## On the mean nearest-neighbour distance, Fermi velocity, density and density of states near the Fermi level of crystals of two elements

The following table gathers calculated mean nearest-neighbour distance, Fermi velocity, density and density of states near the Fermi level for 9 crystals of two elements. The calculations were performed in VASP at the OFR2 level.

| crystal | mean nearest-neighbour distance (Å) | mean Fermi velocity (×10⁵ m/s) | density (g/cm³) | DOS within 0.2 eV of the Fermi level (states/eV per atom) |
|---|---|---|---|---|
| VRu (CsCl type) | 2.58 | 3.03 | 9.563 | 1.60 |
| ThBi (R-3m) | 3.36 | 5.23 | 12.123 | 1.09 |
| CuPt (P4/mmm) | 2.63 | 3.75 | 16.111 | 1.00 |
| CuPd (CsCl type) | 2.57 | 3.14 | 10.829 | 0.96 |
| TaC (WC type) | 2.27 | 3.65 | 13.953 | 0.84 |
| Ni3Si (Cu3Au type) | 2.45 | 1.53 | 8.188 | 0.56 |
| HgO (I4/mmm) | 2.43 | 3.13 | 12.570 | 0.39 |
| BeTe (rock salt) | 2.67 | 6.54 | 5.971 | 0.31 |
| Cu3Sn (I4/mmm) | 2.69 | 9.88 | 9.293 | 0.23 |

In most cases, the crystal with the larger mean nearest-neighbour distance of a given pair is also the one with the higher Fermi velocity. Compare VRu with TaC: the mean nearest-neighbour distance is larger for VRu (2.58 Å, against 2.27 Å), whereas the Fermi velocity is lower (3.03 ×10⁵ m/s, against 3.65 ×10⁵ m/s). No crystal in the table exceeds Cu3Sn in Fermi velocity (9.88 ×10⁵ m/s), and none falls below Ni3Si (1.53 ×10⁵ m/s).